**Table of crystals of space group Pm-3m that contain carbon with lattice parameter a, density and density of states near the Fermi level**

Below are 21 crystals of space group Pm-3m that contain carbon. The columns give their lattice parameter a, density and density of states near the Fermi level. These values come from PBE calculations in VASP. The mean atomic mass is not a calculated result. It follows from the formula.

<table>
<tr><th>crystal</th><th>a (Å)</th><th>density (g/cm³)</th><th>mean atomic mass (u)</th><th>DOS within 0.2 eV of the Fermi level (states/eV per atom)</th></tr>
<tr><td>Ti4C3N</td><td>4.311</td><td>5.01</td><td>30</td><td>0.2</td></tr>
<tr><td>Ti3AlC</td><td>4.179</td><td>4.15</td><td>37</td><td>0.6</td></tr>
<tr><td>LiNi3C</td><td>3.757</td><td>6.11</td><td>39</td><td>0.9</td></tr>
<tr><td>MgCo3C</td><td>3.771</td><td>6.60</td><td>43</td><td>0.6</td></tr>
<tr><td>AlNi3C</td><td>3.773</td><td>6.65</td><td>43</td><td>0.4</td></tr>
<tr><td>V3WC4</td><td>4.227</td><td>8.46</td><td>48</td><td>0.6</td></tr>
<tr><td>Mn3ZnC</td><td>3.869</td><td>6.94</td><td>48</td><td>0.6</td></tr>
<tr><td>Mn3AsC</td><td>3.807</td><td>7.57</td><td>50</td><td>0.9</td></tr>
<tr><td>Zr4C3N</td><td>4.682</td><td>6.71</td><td>52</td><td>0.2</td></tr>
<tr><td>Mn3InC</td><td>3.943</td><td>7.90</td><td>58</td><td>1.0</td></tr>
<tr><td>Co3SnC</td><td>3.843</td><td>9.00</td><td>62</td><td>0.8</td></tr>
<tr><td>TaNb3C4</td><td>4.481</td><td>9.37</td><td>63</td><td>0.4</td></tr>
<tr><td>MgAg3C</td><td>4.351</td><td>7.26</td><td>72</td><td>0.2</td></tr>
<tr><td>Ti3TlC</td><td>4.259</td><td>7.74</td><td>72</td><td>0.8</td></tr>
<tr><td>Ni3HgC</td><td>3.884</td><td>11.02</td><td>78</td><td>0.8</td></tr>
<tr><td>TiTa3C4</td><td>4.447</td><td>12.06</td><td>80</td><td>0.3</td></tr>
<tr><td>Cu3HgC</td><td>4.015</td><td>10.34</td><td>81</td><td>0.3</td></tr>
<tr><td>ZrRu3C</td><td>4.090</td><td>9.86</td><td>81</td><td>0.3</td></tr>
<tr><td>Hf4C3N</td><td>4.619</td><td>12.87</td><td>96</td><td>0.2</td></tr>
<tr><td>Hf3WC4</td><td>4.565</td><td>13.39</td><td>96</td><td>0.3</td></tr>
<tr><td>Gd3AlC</td><td>4.938</td><td>7.04</td><td>102</td><td>0.5</td></tr>
</table>

Crystals with a larger lattice parameter a mostly have a lower density of states near the Fermi level. This is a tendency, not a strict rule. Compare Ti3TlC with AlNi3C. The lattice parameter a is larger for Ti3TlC, at 4.259 Å against 3.773 Å. The density of states near the Fermi level of Ti3TlC, 0.8 states/eV per atom, is nevertheless higher than that of AlNi3C, 0.4 states/eV per atom.

Gd3AlC and Ti4C3N are also an exception. Gd3AlC has the larger lattice parameter a, with 4.938 Å against 4.311 Å. Yet its density of states near the Fermi level is higher, with 0.5 states/eV per atom against 0.2 states/eV per atom. Split the table by whether the crystals contain nickel. The 3 that do have a mean lattice parameter a of 3.805 Å. The rest have 4.244 Å. Compare LiNi3C with AlNi3C. Their lattice parameters a are close, 3.757 Å and 3.773 Å. Their densities of states near the Fermi level are not, 0.9 states/eV per atom and 0.4 states/eV per atom. The lattice parameter a ranges from 3.757 Å to 4.938 Å. The low end is LiNi3C. The high end is Gd3AlC.